**Computed values for point defects in crystals that contain titanium: change in volume per atom and distance to the site's neighbours**

Calculations with CHGNet 0.3.0 in the chgnet package gave the change in volume per atom and distance to the site's neighbours of 8 point defects in crystals that contain titanium. The table below shows the results.

```
crystal    crystal structure                                           defect  change in volume (%)  mean distance to neighbours (Å)
TiV2MoO10               P4mm                                           10% Cl                34.648                             2.22
Ti4C3                   C2/m  25% Pb, +3% biaxial strain in the (10-10) plane                12.702                             2.20
TiTaC2                  R-3m                                          12.5% S                 4.818                             2.38
Ti4C3N                 Pm-3m                        F-doped, cell of 32 atoms                 1.487                             2.31
ThTi2O6                 C2/c                       Hf-doped, cell of 36 atoms                 1.432                             2.08
TiTa2NiO8               Imm2                       Hf-doped, cell of 36 atoms                 0.545                             2.08
HfTiCN                P4/mmm   12.5% V, −1% biaxial strain in the (001) plane                −0.464                             2.19
TiFe2Sn              Heusler                       Ga-doped, cell of 32 atoms                −0.959                             2.53
```

In this table, the distance to the site's neighbours and the change in volume per atom show no clear relation. The mean distance to the site's neighbours is 2.13 Å for the 3 crystals that contain oxygen. It is 2.32 Å for the rest.